### Table of defect formation energy and maximum shift of a host atom for point defects in crystals that contain lead

This exercise uses calculated data for 7 point defects in crystals that contain lead. The table gives defect formation energy and maximum shift of a host atom, obtained with PET-OMat-S in UPET.

| crystal | crystal structure | defect | defect formation energy (eV) | max. shift of a host atom (Å) |
|---|---|---|---|---|
| GaPbBO4 | Pnma | B vacancy, cell of 27 atoms | 10.235 | 0.5 |
| PbGeO3 | R3c | Pb vacancy, cell of 29 atoms | 3.511 | 0.7 |
| TaPbS2 | P6_3/mmc | Ta interstitial, cell of 33 atoms | 2.277 | 0.7 |
| CdSnPbTe3 | P3m1 | Te vacancy (next to 3 Pb and 3 Sn), cell of 23 atoms | 1.567 | 0.3 |
| Mg3Pb4Se4S3 | R3m | Pb vacancy (site 1 of 4), cell of 41 atoms | 1.478 | 0.2 |
| GaPb3 | P6_3/mmc | Ga vacancy, cell of 23 atoms | 0.164 | 0.0 |
| Si2PbC3 | P6_3mc | Si-on-Pb antisite, cell of 36 atoms | −4.661 | 0.3 |

Compare any two crystals in the table. In most cases, the one with the larger maximum shift of a host atom also has the higher defect formation energy. An example against the trend is the Ta interstitial in TaPbS2 compared with the B vacancy in GaPbBO4. With 0.7 Å against 0.5 Å, the Ta interstitial in TaPbS2 has the larger maximum shift of a host atom. Its defect formation energy, however, is lower: 2.277 eV against 10.235 eV.